In this table you will find 10 crystals of space group I4_1/amd that contain nitrogen. I computed their lattice parameter c and band gap with r2SCAN, running VASP 6.6.1.

```
crystal	c (Å)	band gap (eV)
HfCdN2	9.936	1.0
HfZnN2	9.576	1.5
CaHfN2	9.499	0.5
LuInN2	9.290	1.5
ScInN2	9.136	1.9
MgHfN2	9.119	1.2
Ta2CN	8.939	0.0
Ti2N	8.864	0.0
TiNbN2	8.659	0.0
Mo2N	7.937	0.0
```

On the whole, crystals with a larger band gap also have a larger lattice parameter c, though the rule is not strict. I would point to ScInN2 and HfCdN2 as a case that goes against this. Although ScInN2 has the larger band gap (1.9 eV, compared with 1.0 eV), its lattice parameter c (9.136 Å) is smaller than that of HfCdN2 (9.936 Å). The mean lattice parameter c is 9.533 Å for the 4 crystals that contain hafnium and 8.804 Å for all others. Of the crystals in the table, HfCdN2 has the largest lattice parameter c (9.936 Å) and Mo2N the smallest (7.937 Å).